## Data for crystals of space group Cmmm: band gap and Poisson's ratio

Below are 9 crystals of space group Cmmm with their band gap and Poisson's ratio. All values are calculated, with PBE in VASP.

```
crystal    band gap (eV)  Poisson's ratio
Si3GeO8             3.55            0.214
YAl3N4              1.75            0.232
Mg3ZnO4             3.17            0.238
LiTa2AgO6           1.65            0.252
VAlO4               0.22            0.261
V4CN3               0.00            0.272
Nb4CN3              0.00            0.279
AlMo                0.00            0.308
AgMo3               0.00            0.398
```

As a rule, the band gap falls as the Poisson's ratio rises in this table, though not in every case. The tendency does not hold for Mg3ZnO4 and YAl3N4. The Poisson's ratio of Mg3ZnO4 is higher (0.238 against 0.232), but its band gap (3.17 eV) is larger than that of YAl3N4 (1.75 eV). For the crystals that contain oxygen, 4 in all, the band gap averages 2.15 eV, while the others average 0.35 eV.

Calculated with PBE, band gaps are usually smaller than those found in measurements.